# Crystals of two elements: volume per atom and density of states near the Fermi level

We calculated volume per atom and density of states near the Fermi level for 18 crystals of two elements. All values come from revPBE+D3(BJ) calculations carried out in CP2K 2026.2.

```
crystal             volume per atom (Å³)  DOS within 0.2 eV of the Fermi level (states/eV per atom)
MgB2 (P6/mmm)                      9.235                                                       0.23
LuB2 (P6/mmm)                     10.725                                                       0.28
LaH2 (fluorite)                   14.491                                                       0.29
ZnAg (CsCl type)                  14.895                                                       0.23
Ag3Au (Cu3Au type)                16.450                                                       0.25
AlAs (rock salt)                  17.389                                                       0.37
InAg3 (Cu3Au type)                17.520                                                       0.28
SnO (P4/nmm)                      17.554                                                       0.04
LaCu2 (P6/mmm)                    19.658                                                       0.61
AuHg3 (Cu3Au type)                20.773                                                       0.38
In2O (Pn-3m)                      21.994                                                       0.53
AlSb (rock salt)                  22.410                                                       0.52
LaGa2 (P6/mmm)                    23.097                                                       0.49
LaHg2 (P6/mmm)                    25.342                                                       0.67
InSb (Pmmn)                       27.324                                                       0.57
CaBi2 (Cmcm)                      29.351                                                       0.37
LaTe (rock salt)                  32.538                                                       0.58
TeSe (zinc blende)                36.558                                                       0.98
```

The density of states near the Fermi level ranges from 0.04 states/eV per atom for SnO to 0.98 states/eV per atom for TeSe. In most pairs of crystals, the one with the higher density of states near the Fermi level also has the larger volume per atom. The tendency does not hold for LaCu2 and CaBi2. Although the density of states near the Fermi level of LaCu2 is higher (0.61 states/eV per atom compared with 0.37 states/eV per atom), its volume per atom of 19.658 Å³ is smaller than the 29.351 Å³ of CaBi2. Averaged over the 3 crystals that contain silver, the density of states near the Fermi level is 0.25 states/eV per atom, while the remaining crystals average 0.46 states/eV per atom.